Distance to the site's neighbours, gap between filled and empty levels, change in volume per atom and maximum atomic spin moment for a set of copper-doped crystals

Values of distance to the site's neighbours, gap between filled and empty levels, change in volume per atom and maximum atomic spin moment were computed with r2SCAN in VASP for 17 copper-doped crystals. They are listed below.

| crystal | crystal structure | defect | mean distance to neighbours (Å) | gap between filled and empty levels (eV) | change in volume (%) | max. spin moment of an atom (μB) |
|---|---|---|---|---|---|---|
| Sr2MgSO6 | Fm-3m | Cu-doped, cell of 40 atoms | 2.09 | 0.000 | 0.51 | 0.575 |
| MnAl2O4 | spinel | Cu-doped, cell of 28 atoms | 1.98 | 0.000 | −1.20 | 4.414 |
| ZnO | wurtzite | Cu-doped, cell of 36 atoms | 1.99 | 0.000 | −0.10 | 0.617 |
| Zn2Co3O8 | P6_3mc | Cu-doped, cell of 26 atoms | 1.91 | 0.000 | −0.51 | 0.685 |
| Ba2MgWO6 | Fm-3m | Cu-doped, cell of 40 atoms | 2.12 | 0.000 | 0.00 | 0.647 |
| CsMnF3 | cubic perovskite | Cu-doped, cell of 30 atoms | 2.16 | 0.000 | −1.48 | 4.593 |
| MgZnGeO4 | Imma | Cu-doped, cell of 28 atoms | 2.08 | 0.263 | −0.16 | 0.686 |
| ZrHf3O8 | I-42m | Cu-doped, cell of 24 atoms | 1.94 | 0.295 | −0.47 | 0.379 |
| Zn3CdO4 | Pm | Cu-doped, cell of 32 atoms | 2.00 | 0.403 | −0.17 | 0.663 |
| HfO2 | Pca2_1 | Cu-doped, cell of 24 atoms | 2.15 | 0.422 | −1.31 | 0.392 |
| MgZn5O6 | C222 | Cu-doped, cell of 24 atoms | 1.98 | 0.427 | −0.42 | 0.656 |
| Mg3ZnO4 | C2/m | Cu-doped, cell of 32 atoms | 2.13 | 0.687 | −0.16 | 0.666 |
| Mg3CdO4 | P-4m2 | Cu-doped, cell of 32 atoms | 1.98 | 0.768 | −0.30 | 0.663 |
| Cd2SnO4 | Pbam | Cu-doped, cell of 28 atoms | 2.24 | 0.798 | −1.29 | 0.632 |
| MgZnCdO3 | P2_1/m | Cu-doped, cell of 24 atoms | 2.22 | 1.034 | −2.39 | 0.615 |
| Mg2ZnO3 | P-6m2 | Cu-doped, cell of 48 atoms | 2.06 | 1.145 | 0.02 | 0.675 |
| Cs2MgZnF6 | Fm-3m | Cu-doped, cell of 40 atoms | 2.12 | 1.381 | 0.69 | 0.781 |

A clear trend of the distance to the site's neighbours with the maximum atomic spin moment is not found for these crystals. Of all crystals in the table, Cu-doped CsMnF3 has the largest maximum atomic spin moment, at 4.593 μB. Cu-doped ZrHf3O8 has the smallest, at 0.379 μB.